# Computed band gap and electronic permittivity of selected crystals of space group C2/m

Listed here are 12 crystals of space group C2/m with their band gap and electronic permittivity. The values were calculated with PBEsol, using VASP 6.6.1. The mean atomic mass is not a calculated result but follows directly from the formula.

```
crystal     band gap (eV)  mean atomic mass (u)  electronic relative permittivity
YTlTeS              1.294                113.24                              10.0
Ca6As2PI3           1.396                 66.83                               6.5
HfTiGe2O8           1.436                 41.63                               5.3
TiGe3O8             1.673                 32.81                               5.2
Sc2AlIn3N6          1.683                 45.45                               8.8
ZnPb2O3             1.787                 87.96                               5.8
Sr4SnPbO8           2.033                 57.46                               4.3
Na3Lu2YS6           2.098                 58.35                               5.5
ZnCd2C3N6           2.167                 34.19                               4.7
Y2ScAg3O6           2.431                 53.53                               5.4
CaCd2C3N6           2.628                 32.08                               4.2
VInO4               2.901                 38.29                               4.1
```

The electronic permittivity ranges from 4.1 for VInO4 to 10.0 for YTlTeS. There is a general tendency for the mean atomic mass to be higher in crystals with a higher electronic permittivity.

One exception is HfTiGe2O8: its electronic permittivity of 5.3 is higher than the 4.3 of Sr4SnPbO8, but its mean atomic mass, 41.63 u, is lower than that of Sr4SnPbO8, 57.46 u. Splitting the table gives a mean electronic permittivity of 5.0 for the 6 crystals that contain oxygen and of 6.6 for all others.